**Calculated band gaps of crystals that contain tin**

We calculated the band gaps of 13 crystals that contain tin with mBJ in VASP, and the table summarizes the results. Before these calculations, the structures were relaxed with a different method, PBE+D3(BJ). Unlike the other columns, the mean atomic mass follows from the chemical formula and needs no calculation.

| crystal | structure | mean atomic mass (u) | band gap (eV) |
|---|---|---|---|
| GeSn2Se6 | C2/m | 87 | 0.57 |
| MgSnO2 | P4mm | 44 | 2.48 |
| GeSn3Se8 | P2/m | 88 | 0.64 |
| Sn3Se2S4 | Cm | 71 | 1.59 |
| ZnSnO2 | P4mm | 54 | 2.37 |
| MgSnO2 | Imma | 44 | 2.18 |
| Hf2TiSnS8 | Cm | 65 | 0.98 |
| Ca2CdSnCl8 | P4mm | 50 | 3.51 |
| PtSnS4 | P-3m1 | 74 | 1.18 |
| GeSn3Se8 | P-3m1 | 88 | 0.63 |
| SnSe2 | CdI2 type | 92 | 0.91 |
| CdSnO2 | P2_1/m | 66 | 1.14 |
| MgSnO3 | P4mm | 38 | 3.07 |

Of all the crystals listed, Ca2CdSnCl8 has the largest band gap, at 3.51 eV. The smallest value belongs to GeSn2Se6, at 0.57 eV. Crystals with a larger band gap mostly have a lower mean atomic mass, though this is a tendency and not a strict rule.

SnSe2 and GeSn2Se6 go against this trend. SnSe2 has the larger band gap of the two (0.91 eV against 0.57 eV), yet its mean atomic mass (92 u) is higher than that of GeSn2Se6 (87 u). Of the crystals in the table, 3 contain germanium. Their mean band gap is 0.61 eV, while the others average 1.94 eV.